Below are the distance to the site's neighbours, substitution energy and change in volume per atom of 14 arsenic-doped crystals. All values come from SevenNet-0 calculations run in SevenNet 0.13.0.

| crystal | crystal structure | defect | mean distance to neighbours (Å) | substitution energy (eV) | change in volume (%) |
|---|---|---|---|---|---|
| Al4C3 | R-3m | As-doped, +1.5% biaxial strain in the (0001) plane, cell of 28 atoms | 2.38 | 0.79 | 2.717 |
| Sr3Sc2Cu2S2O5 | I4/mmm | As-doped, cell of 28 atoms | 2.43 | 1.11 | 1.224 |
| PtS | P4_2/mmc | As-doped, −0.75% biaxial strain in the (001) plane, cell of 32 atoms | 2.41 | 0.37 | 0.581 |
| BaSrSi4 | P2/m | As-doped, cell of 24 atoms | 2.62 | −0.59 | 0.956 |
| HfTiW2Si4 | Pm | As-doped, cell of 32 atoms | 2.68 | 0.22 | 0.657 |
| Si5C | P-6m2 | As-doped, cell of 36 atoms | 2.40 | −0.35 | 0.291 |
| ZnS | wurtzite | As-doped, cell of 36 atoms | 2.41 | 1.96 | 1.055 |
| AlGa3Sb4 | Amm2 | As-doped, cell of 32 atoms | 2.55 | −0.31 | −1.349 |
| CaSe | rock salt | As-doped, cell of 32 atoms | 2.94 | 2.28 | 0.518 |
| HfTi3Si8 | C222 | As-doped, cell of 36 atoms | 2.75 | −0.05 | 0.476 |
| SiGe | zinc blende | As-doped, cell of 32 atoms | 2.43 | 0.03 | 0.032 |
| Li2TaNbO6 | R3 | As-doped, cell of 40 atoms | 2.69 | 5.38 | 7.900 |
| Sc2O3 | R-3c | As-doped, cell of 40 atoms | 2.52 | 8.21 | 3.371 |
| Si3C | P3m1 | As-doped, cell of 36 atoms | 2.02 | 0.21 | 0.096 |

- As-doped Sc2O3 shows the highest substitution energy in the table (8.21 eV). The lowest substitution energy belongs to As-doped BaSrSi4 (−0.59 eV).
- In general, a higher substitution energy goes with a larger change in volume per atom in this table.
- As-doped Si3C is an exception to this: its substitution energy is higher than that of As-doped BaSrSi4 (0.21 eV against −0.59 eV), yet its change in volume per atom is smaller (0.096 % against 0.956 %).
- A further case concerns As-doped CaSe and As-doped Al4C3. Here As-doped CaSe has the higher substitution energy, 2.28 eV against 0.79 eV for As-doped Al4C3, and its change in volume per atom (0.518 %) is still smaller than that of As-doped Al4C3 (2.717 %).
- Splitting the table, the 3 crystals that contain oxygen give a mean substitution energy of 4.90 eV and the others a mean of 0.41 eV.

For the energies below, the defects are neutral and the pure elements serve as the source and sink of atoms.